### Elastic constant C33, estimated Vickers hardness and lattice parameter a calculated for crystals of space group P-42m that contain phosphorus

The table below lists the elastic constant C33, estimated Vickers hardness and lattice parameter a of 10 crystals of space group P-42m that contain phosphorus, all calculated with PBEsol in VASP.

| crystal | C33 (GPa) | estimated Vickers hardness (GPa) | a (Å) |
|---|---|---|---|
| B4AsPN2 | 474.40 | 29.3 | 4.1425 |
| Al4AsPN2 | 153.84 | 7.2 | 4.9433 |
| Ga4AsPN2 | 160.82 | 8.9 | 5.0335 |
| In4AsPN2 | 109.12 | 4.7 | 5.4820 |
| AlGa2InP4 | 123.37 | 6.7 | 5.5464 |
| Al2GaInP4 | 116.42 | 6.5 | 5.5708 |
| Ga4SbAsP2 | 111.36 | 6.5 | 5.6571 |
| Al4SbAsP2 | 107.72 | 5.8 | 5.6931 |
| In4SbAsP2 | 80.02 | 3.9 | 6.0860 |
| In4SbAs2P | 75.51 | 3.7 | 6.1515 |

With 29.3 GPa, B4AsPN2 shows the highest estimated Vickers hardness in the table, while the lowest estimated Vickers hardness, 3.7 GPa, belongs to In4SbAs2P. There is a general tendency for the estimated Vickers hardness to be higher where the elastic constant C33 is higher. This does not hold for In4AsPN2 compared with Al4SbAsP2. With a higher elastic constant C33, 109.12 GPa versus 107.72 GPa, In4AsPN2 nonetheless has a lower estimated Vickers hardness, 4.7 GPa versus 5.8 GPa.